### Formation energy and band gap of crystals of space group P6_3/mmc

Values: formation energy and band gap of 17 crystals of space group P6_3/mmc, obtained from HSE06 calculations run in VASP 6.6.1.

\begin{tabular}{lrr}
\hline
crystal & formation energy (eV/atom) & band gap (eV) \\
\hline
Li2CO3 & -1.829 & 5.791 \\
TiO2 & -3.200 & 4.998 \\
NaLiCO3 & -1.739 & 4.803 \\
YCuO2 & -2.587 & 4.005 \\
LaCuO2 & -2.485 & 3.929 \\
YAgO2 & -2.435 & 3.871 \\
SnO2 & -1.295 & 3.638 \\
LiTaO2 & -2.502 & 2.726 \\
NaTaO2 & -2.325 & 2.334 \\
NaBeP & -0.533 & 2.168 \\
GaAgO2 & -1.316 & 2.079 \\
NaBeAs & -0.497 & 1.979 \\
KZnP & -0.513 & 1.640 \\
NaBeSb & -0.261 & 1.455 \\
NaBeBi & -0.080 & 1.287 \\
ScInS2 & -1.449 & 0.941 \\
BaAgP & -0.842 & 0.799 \\
\hline
\end{tabular}

Where the formation energy is higher, the band gap tends to be smaller. Compare NaLiCO3 and LiTaO2: the formation energy is −1.739 eV/atom against −2.502 eV/atom, so higher for NaLiCO3, but the band gap of NaLiCO3, 4.803 eV, is larger than the 2.726 eV of LiTaO2.